**Density, mean nearest-neighbour distance and formation energy of crystals of space group Fmm2**

The table lists density, mean nearest-neighbour distance and formation energy for 9 crystals of space group Fmm2. All values were calculated with MACE-MPA-0 in MACE.

| crystal | density (g/cm³) | mean nearest-neighbour distance (Å) | formation energy (eV/atom) |
|---|---|---|---|
| CoNi2PtB2 | 11.2 | 2.17 | -0.1995 |
| Al3InAu2 | 8.6 | 2.73 | -0.1550 |
| Al3Cu2Pt | 7.8 | 2.46 | -0.3286 |
| Al3Cu2Ru | 6.2 | 2.44 | -0.1875 |
| Al3InAg2 | 5.9 | 2.77 | 0.0571 |
| Al3InCu2 | 5.5 | 2.60 | -0.0624 |
| SiSn3 | 4.8 | 2.63 | 0.1766 |
| MgZnO2 | 4.1 | 1.99 | -2.1632 |
| Al2B2SbP3 | 3.4 | 2.15 | -0.1178 |

Al3InAg2 and MgZnO2 mark the two ends of the mean nearest-neighbour distance range. The value is 2.77 Å for Al3InAg2 and 1.99 Å for MgZnO2. A larger mean nearest-neighbour distance tends to go with a higher formation energy. This is a tendency, not a strict rule. Compare Al3Cu2Pt with Al2B2SbP3. The mean nearest-neighbour distance is 2.46 Å for Al3Cu2Pt and 2.15 Å for Al2B2SbP3. The formation energy is -0.3286 eV/atom for Al3Cu2Pt and -0.1178 eV/atom for Al2B2SbP3, so Al3Cu2Pt has the lower formation energy despite its larger mean nearest-neighbour distance. Consider Al3InCu2 2.60 Å, Al3InAg2 2.77 Å, Al3InAu2 2.73 Å. Only one element differs, moving down a group, but the mean nearest-neighbour distance goes up and down.